Calculated values of minimum direct gap, minimum optical phonon frequency and formation energy are reported here for 9 crystals of space group P2_1/m. They were obtained with the unnamed code at the r2SCAN level.

<table>
<tr><th>crystal</th><th>minimum direct gap (eV)</th><th>min. optical phonon at Γ (cm⁻¹)</th><th>formation energy (eV/atom)</th></tr>
<tr><td>Y2Si2O7</td><td>6.11</td><td>107.78</td><td>-3.5068</td></tr>
<tr><td>La2Si2O7</td><td>5.48</td><td>57.09</td><td>-3.4690</td></tr>
<tr><td>Lu2Si2O7</td><td>5.83</td><td>84.10</td><td>-3.4653</td></tr>
<tr><td>Sc2Si2O7</td><td>5.14</td><td>148.21</td><td>-3.3833</td></tr>
<tr><td>BaTiO3</td><td>4.48</td><td>53.96</td><td>-3.3357</td></tr>
<tr><td>PbTiO3</td><td>3.39</td><td>44.80</td><td>-2.5316</td></tr>
<tr><td>TiSnO3</td><td>2.48</td><td>55.36</td><td>-2.5014</td></tr>
<tr><td>NaHO</td><td>3.69</td><td>-260.97</td><td>-1.4309</td></tr>
<tr><td>GeSO3</td><td>3.91</td><td>69.72</td><td>-1.1167</td></tr>
</table>

As a rule, though not in every case, the minimum optical phonon frequency is higher for crystals whose minimum direct gap is larger. A comparison of Lu2Si2O7 and Sc2Si2O7 runs against this tendency. Lu2Si2O7 has the larger minimum direct gap of the two (5.83 eV against 5.14 eV), while its minimum optical phonon frequency (84.10 cm⁻¹) is lower than that of Sc2Si2O7 (148.21 cm⁻¹). The values of minimum optical phonon frequency span the interval between -260.97 cm⁻¹, for NaHO, and 148.21 cm⁻¹, for Sc2Si2O7.

Any negative phonon frequency in the table should be read as an imaginary one, indicating that the structure is not stable as given.